## Crystals of the CdI2 type: density and lattice parameter a

These are calculated values, not measured ones: density and lattice parameter a for 10 crystals of the CdI2 type, computed with WC using SIESTA. The calculations do not produce the mean atomic mass. It is taken from the formula.

```
crystal  mean atomic mass (u)  density (g/cm³)   a (Å)
GaSi2                      42             4.36  2.7497
Al2Cu                      39             4.54  2.8251
Al2Ga                      41             4.12  2.8639
Ga2Cu                      68             7.54  2.9297
Mo2C                       68             9.13  3.0417
GaIn2                     100             6.94  3.2183
In2Cu                      98             8.01  3.2995
PdTe2                     121             8.17  4.0707
BaGe2                      94             5.67  4.2686
BaPb2                     184             8.33  4.9217
```

The lattice parameter a ranges from 2.7497 Å for GaSi2 up to 4.9217 Å for BaPb2. There is a tendency for the lattice parameter a to be larger where the mean atomic mass is higher. An exception to this is GaIn2 compared with BaGe2. Its mean atomic mass is higher (100 u against 94 u), and still its lattice parameter a (3.2183 Å) is smaller than that of BaGe2 (4.2686 Å). For the 4 crystals that contain gallium, the mean lattice parameter a comes to 2.9404 Å, compared with 3.7379 Å for all other entries. For Al2Cu 2.8251 Å, Ga2Cu 2.9297 Å, In2Cu 3.2995 Å, where only one element moves down the group, the lattice parameter a goes up each time.